Here I collect 11 crystals that contain oxygen and give their volume per atom, effective electron mass and band gap, each calculated with PBE using VASP 6.6.1.

| crystal | volume per atom (Å³) | electron mass (mₑ) | band gap (eV) |
|---|---|---|---|
| Ba2As2O5 (P2_1/c) | 18.5 | 1.1 | 3.08 |
| Mg2ZnGeO4 (Amm2) | 13.9 | 0.8 | 1.33 |
| CuCrO2 (R-3m) | 11.2 | 0.7 | 1.06 |
| Si4GeSn2CO16 (C2) | 14.7 | 0.7 | 3.14 |
| SnC2O6 (C222) | 12.3 | 0.6 | 2.13 |
| Na2WO4 (spinel) | 14.1 | 0.5 | 4.92 |
| Ca2ZrHfO6 (R3m) | 14.2 | 0.5 | 3.73 |
| Li2Nb2CdO7 (I4/mmm) | 11.9 | 0.4 | 1.70 |
| Mg4NbInO8 (I-4) | 14.1 | 0.4 | 2.68 |
| Na5Li3O4 (P-43m) | 12.5 | 0.4 | 2.61 |
| InHO2 (Pmn2_1) | 10.4 | 0.2 | 1.74 |

Crystals with a larger band gap mostly have a larger volume per atom as well. The tendency does not hold for Na2WO4 and Ba2As2O5. The band gap of Na2WO4 is 4.92 eV and that of Ba2As2O5 is 3.08 eV, but the volume per atom of Na2WO4, 14.1 Å³, is smaller than the 18.5 Å³ of Ba2As2O5.

The same kind of exception occurs with SnC2O6 and Mg2ZnGeO4. Although SnC2O6 has a larger band gap (2.13 eV, versus 1.33 eV for Mg2ZnGeO4), its volume per atom is smaller, namely 12.3 Å³ versus 13.9 Å³. In band gap, Ba2As2O5 and Si4GeSn2CO16 are nearly twins (3.08 eV and 3.14 eV). In volume per atom they are not, with 18.5 Å³ for Ba2As2O5 and 14.7 Å³ for Si4GeSn2CO16.

Measured band gaps are usually larger than those calculated with PBE. I should add that such calculations leave open whether each of these crystals can be made. Some of them exist only on paper.